**Work function and maximum atomic spin moment of films with (10-10) faces**

For 7 films with (10-10) faces, work function and maximum atomic spin moment as calculated with PBE using SIESTA. Prior structure relaxation: PBEsol.

| crystal | crystal structure | film | work function (eV) | max. spin moment of an atom (μB) |
|---|---|---|---|---|
| AlCo(10-10) | R-3m | 3.9 Å | 4.002 | 1.39 |
| FeSb(10-10) | NiAs type | 6.8 Å | 4.441 | 2.03 |
| CoPd(10-10) | R-3m | 5.3 Å | 4.426 | 2.03 |
| MnCoS2(10-10) | P-3m1 | 8.5 Å | 4.890 | 2.71 |
| FeCo(10-10) | R-3m | 4.3 Å | 4.199 | 3.00 |
| FeNi(10-10) | R-3m | 5.0 Å | 4.171 | 3.05 |
| MnCrTe2(10-10) | P-3m1 | 10.6 Å | 4.425 | 4.13 |

Here, knowing maximum atomic spin moment says little about work function. MnCoS2(10-10) has the largest work function (4.890 eV), and AlCo(10-10) has the smallest work function (4.002 eV).